## The mean nearest-neighbour distance, surface energy and work function of films with (0001) faces that contain copper, as calculated

For 6 films with (0001) faces that contain copper, the mean nearest-neighbour distance, surface energy and work function were calculated with PBE, using VASP 6.6.1, and are collected in the following table.

```
crystal,crystal structure,film,mean nearest-neighbour distance (Å),surface energy (J/m²),work function (eV)
CoCu2(0001),P-3m1,12.7 Å,2.5201,1.395,4.8
AlCu4(0001),R-3m,10.4 Å,2.5605,1.311,4.8
Cu(0001),hcp,14.9 Å,2.5592,1.237,4.8
Al3Cu2(0001),P-3m1,5.1 Å,2.5064,1.103,4.3
GaCu3(0001),P6_3/mmc,4.3 Å,2.6169,1.012,4.5
Cu3Sn(0001),P6_3/mmc,8.6 Å,2.6418,0.873,4.4
```

The surface energy ranges from 0.873 J/m² for Cu3Sn(0001) to 1.395 J/m² for CoCu2(0001). Where the surface energy is higher, the work function is mostly larger too. An exception is seen with Al3Cu2(0001) and GaCu3(0001): Al3Cu2(0001) has the higher surface energy (1.103 J/m² against 1.012 J/m²), yet its work function (4.3 eV) is smaller than that of GaCu3(0001) (4.5 eV).